Computed density and band gap for crystals that contain phosphorus

Calculated with optB88-vdW in CP2K 2026.2, the density and band gap of 10 crystals that contain phosphorus are collected in the table below.

| crystal | structure | density (g/cm³) | band gap (eV) |
|---|---|---|---|
| Ga4AsPN2 | P2_1 | 5.15 | 0.00 |
| TaNbP2 | P4/mmm | 8.48 | 0.00 |
| Al3GaAs2P2 | P3m1 | 3.38 | 1.24 |
| Sn2PF | Pmn2_1 | 4.67 | 0.71 |
| NaAg2PS4 | I-42m | 3.60 | 1.35 |
| GaAlP2 | P-4m2 | 3.15 | 1.64 |
| AlGa3P4 | P-43m | 3.56 | 1.60 |
| YPS4 | I-4 | 2.95 | 1.59 |
| Sc2AlP3 | P-6m2 | 3.15 | 0.00 |
| SrP6 | Pm-3m | 2.21 | 0.00 |

For these crystals, knowing the density says little about the band gap.